# Point defects in crystals that contain silicon and their maximum gap near the Fermi level and maximum atomic spin moment

So what we're looking at is maximum gap near the Fermi level and maximum atomic spin moment for 10 point defects in crystals that contain silicon, all calculated with PBEsol in VASP 6.6.1.

| crystal | crystal structure | defect | max. gap near the Fermi level (eV) | max. spin moment of an atom (μB) |
|---|---|---|---|---|
| ZrSi3Ge2N8 | Pm | N vacancy (site 1 of 8), cell of 41 atoms | 0.879 | 0.246 |
| Mg2HfSiO6 | R3 | Mg-on-Si antisite, cell of 40 atoms | 4.889 | 0.153 |
| SiO2 | P4_12_12 | Sb-doped, cell of 24 atoms | 3.223 | 0.212 |
| NaGaSi2O6 | C2/c | Zn-doped, cell of 40 atoms | 4.262 | 0.137 |
| HfSiO4 | Cmmm | 6.25% P | 0.820 | 0.339 |
| Ti3SiO8 | P-4m2 | As-doped, cell of 24 atoms | 1.267 | 0.350 |
| Sr2SiCN4 | C2/m | B-doped, cell of 32 atoms | 1.145 | 0.270 |
| Mg2TiSiO6 | R3 | Mg-on-Ti antisite, cell of 40 atoms | 3.292 | 0.201 |
| Ti2Pt2SiGe | P-4m2 | Pt-on-Ge antisite, −0.75% biaxial strain in the (001) plane, cell of 48 atoms | 0.430 | 0.221 |
| Si3GeO8 | C2 | Al-doped, cell of 24 atoms | 4.527 | 0.139 |

For maximum atomic spin moment, the two ends are As-doped Ti3SiO8 at 0.350 μB and Zn-doped NaGaSi2O6 at 0.137 μB. If you sort by maximum gap near the Fermi level, the maximum atomic spin moment mostly goes down, so a larger maximum gap near the Fermi level tends to come with a smaller maximum atomic spin moment. If you compare As-doped Ti3SiO8 with the Pt-on-Ge antisite in Ti2Pt2SiGe, it goes against the trend. As-doped Ti3SiO8 has the larger maximum gap near the Fermi level (1.267 eV against 0.430 eV), and still its maximum atomic spin moment (0.350 μB) is larger than that of the Pt-on-Ge antisite in Ti2Pt2SiGe (0.221 μB).